## Table of mean nearest-neighbour distance and density for crystals that contain silver

Calculations with PBE in VASP 6.6.1 give the mean nearest-neighbour distance and density of the 10 crystals that contain silver shown in the table.

```
crystal      structure  mean nearest-neighbour distance (Å)  density (g/cm³)
ZrAg3B2         P6/mmm                                2.448              8.2
In2CuAg4Pd        Pmm2                                2.844              9.7
Cu2Ag2BrCl3       Pmm2                                2.600              5.4
Al5CuAg          P-6m2                                2.735              4.6
TlCdAg2           Pmm2                                3.006             10.3
NiAg3           I4/mmm                                2.821              9.9
MnAgAsS3            Cc                                2.361              4.2
InAgSeO           P3m1                                2.363              6.1
NiAg3             Pmm2                                2.788              9.9
Ce4Cu2AgAu        Pmmm                                2.965              9.3
```

- The mean nearest-neighbour distance ranges from 2.361 Å for MnAgAsS3 to 3.006 Å for TlCdAg2.
- As a rule, though not without exception, a crystal with a larger mean nearest-neighbour distance also has a higher density.
- Compare Ce4Cu2AgAu and NiAg3 (Pmm2): the mean nearest-neighbour distance is 2.965 Å for Ce4Cu2AgAu and 2.788 Å for NiAg3 (Pmm2), so Ce4Cu2AgAu has the larger mean nearest-neighbour distance. Its density, however, is lower: 9.3 g/cm³ against 9.9 g/cm³.

These results say nothing about whether each crystal can be made, and some of the crystals are known only from calculations.